# Table of maximum zone-centre phonon frequency without LO shift, mean nearest-neighbour distance and minimum optical phonon frequency for crystals of four elements

This table covers 6 crystals of four elements. Its columns hold the maximum zone-centre phonon frequency without LO shift, mean nearest-neighbour distance and minimum optical phonon frequency, which we obtain from PBE calculations in GPAW.

```
crystal     structure  max. phonon at Γ, no LO shift (cm⁻¹)  mean nearest-neighbour distance (Å)  min. optical phonon at Γ (cm⁻¹)
NaAgHI           P4mm                                   851                                 2.50                          −586.74
Cs2Cu2IBr5       Fmm2                                   277                                 2.72                            20.61
LiAgBrCl         P3m1                                   272                                 2.53                            38.72
AlGa2SbAs2      I-4m2                                   345                                 2.54                            57.96
NaCaLaBr6        P312                                   165                                 2.96                            34.01
KCuHgI4          P222                                   125                                 2.80                            25.71
```

NaCaLaBr6 has the largest mean nearest-neighbour distance in the table, 2.96 Å, and NaAgHI has the smallest mean nearest-neighbour distance, 2.50 Å. Crystals with a higher maximum zone-centre phonon frequency without LO shift mostly have a smaller mean nearest-neighbour distance. Compare Cs2Cu2IBr5 and LiAgBrCl. The maximum zone-centre phonon frequency without LO shift of Cs2Cu2IBr5 is higher, 277 cm⁻¹ against 272 cm⁻¹, but its mean nearest-neighbour distance is larger: 2.72 Å against 2.53 Å. A negative value in this phonon table stands for an imaginary frequency, and an imaginary frequency means the structure is not stable in this form.